## Formation energy, mean nearest-neighbour distance and density of states near the Fermi level of crystals of space group I4/mmm

The formation energy, mean nearest-neighbour distance and density of states near the Fermi level below were calculated for 13 crystals of space group I4/mmm with PBE, using Quantum ESPRESSO.

| crystal | formation energy (eV/atom) | mean nearest-neighbour distance (Å) | DOS within 0.2 eV of the Fermi level (states/eV per atom) |
|---|---|---|---|
| CaNi2As2 | -0.646 | 2.5331 | 0.5 |
| CsLaBi | -0.558 | 3.6336 | 0.6 |
| KLaBi | -0.551 | 3.5146 | 0.6 |
| Co2NiSi6 | -0.453 | 2.3135 | 0.3 |
| ZrCo2Si6 | -0.409 | 2.3744 | 0.5 |
| LaAl4 | -0.357 | 2.7582 | 0.5 |
| TiGe2 | -0.258 | 2.7681 | 0.9 |
| TlCu2S2 | -0.258 | 2.5544 | 0.6 |
| Hf2Cu | -0.167 | 2.8493 | 0.5 |
| Cu3Pt2 | -0.070 | 2.5681 | 0.6 |
| Pd3Pt5 | -0.025 | 2.7944 | 1.9 |
| TaCr2W2 | 0.069 | 2.6515 | 0.5 |
| Si2Sn | 0.389 | 2.6806 | 0.5 |

There is no clear link between density of states near the Fermi level and formation energy here. At 0.389 eV/atom, the formation energy of Si2Sn is the highest in the table. At -0.646 eV/atom, that of CaNi2As2 is the lowest. Of the crystals, 3 contain lanthanum. Their mean formation energy is -0.489 eV/atom, against -0.183 eV/atom for the others.